Computed band gaps for crystals that contain indium

The table below lists the band gaps of 9 crystals that contain indium, as calculated with PBEsol in CP2K. The geometries were not relaxed in the present calculations. They had been relaxed earlier with PBE. The mean atomic mass listed in the table is not a result of the calculations but follows directly from the chemical formula.

\begin{tabular}{lrrr}
\hline
crystal & structure & mean atomic mass (u) & band gap (eV) \\
\hline
InAg6Bi & Pmm2 & 121.38 & 0.0 \\
In4Sb3As & P3m1 & 112.44 & 0.0 \\
In2AsP & I-42d & 83.88 & 0.0 \\
Ba2NbInO6 & P4/mmm & 57.84 & 0.2 \\
ScAlIn2N4 & P-42m & 44.70 & 1.3 \\
ScGa2InN4 & P3m1 & 44.41 & 1.0 \\
YSc2AlGaInN6 & C2 & 39.53 & 1.6 \\
ScAl2InN4 & I-4 & 33.72 & 2.4 \\
Al3InO6 & Cm & 29.18 & 2.9 \\
\hline
\end{tabular}

On the whole, mean atomic mass and band gap move in opposite directions across the table, although individual crystals depart from this. ScAlIn2N4 and ScGa2InN4 form an exception: the higher mean atomic mass belongs to ScAlIn2N4 (44.70 u, compared with 44.41 u), whereas its band gap (1.3 eV) is larger than that of ScGa2InN4 (1.0 eV). For the 4 entries that contain aluminium, the mean band gap amounts to 2.0 eV, as against 0.2 eV for the remainder.